Calculated outward shift of the neighbours and maximum shift of a host atom for oxygen vacancies

Below are the outward shift of the neighbours and maximum shift of a host atom for 9 oxygen vacancies. All values were calculated with PET-OMAD-S using UPET 0.3.1.

| crystal | crystal structure | defect | mean outward shift of neighbours (Å) | max. shift of a host atom (Å) |
|---|---|---|---|---|
| SiGeSn2O8 | Immm | O vacancy (next to 1 Ge, 1 Si and 1 Sn), cell of 23 atoms | −0.174 | 0.741 |
| Ag2O | Pn-3m | O vacancy, cell of 47 atoms | −0.357 | 0.357 |
| CaSiO3 | P-1 | O vacancy (site 1 of 9), cell of 29 atoms | −0.278 | 0.316 |
| RuWO4 | P-42_1m | O vacancy (next to 1 Ru and 2 W), cell of 23 atoms | −0.156 | 0.310 |
| LiInO | P4/mmm | O vacancy, cell of 23 atoms | 0.167 | 0.206 |
| ReWO6 | P4/mmm | O vacancy (next to 1 Re and 1 W), cell of 31 atoms | 0.176 | 0.205 |
| Al3NO3 | R-3m | O vacancy, cell of 27 atoms | −0.044 | 0.141 |
| Re2MoO9 | Cmmm | O vacancy (site 3 of 4), cell of 23 atoms | 0.092 | 0.092 |
| ZrHfO4 | P-4m2 | O vacancy (next to 2 Hf), cell of 23 atoms | −0.051 | 0.086 |

On the whole, the maximum shift of a host atom is smaller where the outward shift of the neighbours is larger. The tendency does not hold for the O vacancy in LiInO and the O vacancy in ZrHfO4: the O vacancy in LiInO has the larger outward shift of the neighbours, 0.167 Å against −0.051 Å, but a larger maximum shift of a host atom, 0.206 Å against 0.086 Å. The maximum shift of a host atom ranges from 0.086 Å for the O vacancy in ZrHfO4 to 0.741 Å for the O vacancy in SiGeSn2O8.